### Computed values of work function, mean nearest-neighbour distance and density of states near the Fermi level for films with (100) faces

The table below lists the work function, mean nearest-neighbour distance and density of states near the Fermi level of 8 films with (100) faces, all of which I calculated with r2SCAN in GPAW.

| crystal | crystal structure | film | work function (eV) | mean nearest-neighbour distance (Å) | DOS within 0.2 eV of the Fermi level (states/eV per atom) |
|---|---|---|---|---|---|
| CaPd2Ge2(100) | I4/mmm | 6.4 Å | 3.937 | 2.5819 | 0.5 |
| HfVSi(100) | P4/nmm | 3.6 Å | 3.940 | 2.5279 | 1.1 |
| ZrTiSi2Ge2(100) | C2 | 4.4 Å | 4.060 | 2.5029 | 0.4 |
| Ti2SiGe(100) | Pmn2_1 | 5.5 Å | 4.106 | 2.4909 | 0.5 |
| Pt2SiGe(100) | Pmn2_1 | 5.4 Å | 4.862 | 2.4118 | 0.4 |
| TiCoSiGe(100) | Pmn2_1 | 5.7 Å | 4.502 | 2.3805 | 0.7 |
| CoP(100) | Pnma | 10.0 Å | 5.223 | 2.1792 | 0.5 |
| RuB2(100) | Pmmn | 5.7 Å | 5.067 | 1.8497 | 0.3 |

At the top of the range for work function is CoP(100) with 5.223 eV, and at the bottom is CaPd2Ge2(100) with 3.937 eV. There is a rough trend in the table. The crystals with a larger mean nearest-neighbour distance usually have a smaller work function. For Pt2SiGe(100) and TiCoSiGe(100), the relation is reversed. The mean nearest-neighbour distance of Pt2SiGe(100) is larger (2.4118 Å against 2.3805 Å), but its work function is larger (4.862 eV against 4.502 eV). The mean work function is 4.293 eV among the 5 crystals that contain germanium and 4.743 eV among those that do not.